# Computed mean nearest-neighbour distance and minimum direct gap across crystals of two elements

For this screening we calculated the mean nearest-neighbour distance and minimum direct gap of 9 crystals of two elements using PBE as implemented in CP2K, and the results are collected in the table. The mean atomic mass listed for each crystal is fixed by its formula and is not an outcome of the calculations.

| crystal | structure | mean nearest-neighbour distance (Å) | minimum direct gap (eV) | mean atomic mass (u) |
|---|---|---|---|---|
| Ge2O3 | P2_1/c | 1.929 | 1.9 | 38.7 |
| Y2O3 | P-42_1c | 2.171 | 3.5 | 45.2 |
| Si3Ge | Fmm2 | 2.380 | 0.5 | 39.2 |
| Si11Ge3 | Imm2 | 2.386 | 0.5 | 37.6 |
| SiGe | C2/m | 2.398 | 0.6 | 50.4 |
| SiGe | P-6m2 | 2.401 | 0.5 | 50.4 |
| SnF2 | rutile | 2.422 | 2.9 | 52.2 |
| CuBr | wurtzite | 2.482 | 0.4 | 71.7 |
| HfGe | zinc blende | 2.642 | 0.2 | 125.6 |

The mean nearest-neighbour distance spans from 1.929 Å for Ge2O3 up to 2.642 Å for HfGe. Sorting the table by mean atomic mass shows that the mean nearest-neighbour distance mostly increases along with it, in the sense that a higher mean atomic mass tends to go with a larger mean nearest-neighbour distance.

An exception to this trend shows up with Y2O3 and Si11Ge3. Although Y2O3 has the higher mean atomic mass of the two (45.2 u against 37.6 u), its mean nearest-neighbour distance is smaller, at 2.171 Å against 2.386 Å. Ge2O3 and Si3Ge have nearly the same mean atomic mass (38.7 u and 39.2 u), but their values of mean nearest-neighbour distance differ clearly: 1.929 Å against 2.380 Å.